We report here the work function and density of states near the Fermi level of 6 sheets that contain tantalum, each calculated with LDA in GPAW 26.7.0 with local orbitals. Structural relaxation had been carried out beforehand with r2SCAN+D3(BJ).

| crystal | form | work function (eV) | DOS within 0.2 eV of the Fermi level (states/eV per atom) |
|---|---|---|---|
| TaMoSe4 | 2 layers | 5.778 | 0.59 |
| TaMoSe2S2 | 2 layers | 5.781 | 0.55 |
| TaS2 | parallel, S over a deeper S | 5.354 | 0.54 |
| HfTaTe4 | 2 layers | 4.665 | 0.52 |
| TaSnS4 | single layer | 5.768 | 0.43 |
| TaNbPdS6 | 2 layers | 5.937 | 0.16 |

TaMoSe4 shows the highest density of states near the Fermi level in the set, 0.59 states/eV per atom, and TaNbPdS6 the lowest, 0.16 states/eV per atom. Within this set, the density of states near the Fermi level shows no evident dependence on the work function.